# Calculated values of formation energy, mean nearest-neighbour distance, minimum direct gap and density for crystals of space group Pmmm

Using PBEsol in VASP, we calculated the formation energy, mean nearest-neighbour distance, minimum direct gap and density of 7 crystals of space group Pmmm, which the table below summarizes.

| crystal | formation energy (eV/atom) | mean nearest-neighbour distance (Å) | minimum direct gap (eV) | density (g/cm³) |
|---|---|---|---|---|
| NaZnHI2 | −0.5844 | 2.56 | 1.089 | 4.78 |
| BaZrSnPbO6 | −2.4431 | 2.23 | 3.224 | 7.64 |
| Sc2AlInN4 | −1.2411 | 2.15 | 0.777 | 5.49 |
| YAl3N4 | −1.2558 | 2.07 | 1.541 | 4.68 |
| ZrGe3O8 | −2.1275 | 1.91 | 1.107 | 5.84 |
| ZrHfSi2O8 | −2.9019 | 1.89 | 1.870 | 6.01 |
| Si3GeO8 | −2.5383 | 1.79 | 3.892 | 4.78 |

A larger mean nearest-neighbour distance is, in most cases, accompanied by a higher formation energy. Compared with YAl3N4, BaZrSnPbO6 has a larger mean nearest-neighbour distance (2.23 Å against 2.07 Å) but a lower formation energy (−2.4431 eV/atom against −1.2558 eV/atom), contrary to the trend. Of the crystals in the table, NaZnHI2 has the largest mean nearest-neighbour distance (2.56 Å) and Si3GeO8 the smallest mean nearest-neighbour distance (1.79 Å).